Table of formation energy and density for crystals of three elements

The following values of formation energy and density for 11 crystals of three elements are calculated, not measured. The calculations used MS2 as implemented in VASP.

```
crystal   structure  formation energy (eV/atom)  density (g/cm³)
SiGe2Pb         R3m                       0.281             6.08
Cs2PtC2       P-3m1                      -0.006             5.53
Zr3Si5C8        P-4                      -0.012             4.28
Ge4Te3S       Pm-3m                      -0.044             6.03
TiRu2Mo      P4/mmm                      -0.289             9.99
In3I2Br       P-6m2                      -0.458             4.80
Al4AsP3        Amm2                      -0.715             2.72
MgHgSe2      P6_3mc                      -0.758             5.75
PbTiO3         Amm2                      -2.458             8.25
PbTiO3         P4mm                      -2.484             8.21
LaScO3         R-3c                      -3.720             5.78
```

Knowing the density of a crystal in this set gives little indication of its formation energy. MgHgSe2 and LaScO3 are well matched in density (5.75 g/cm³, 5.78 g/cm³) yet far apart in formation energy (-0.758 eV/atom, -3.720 eV/atom).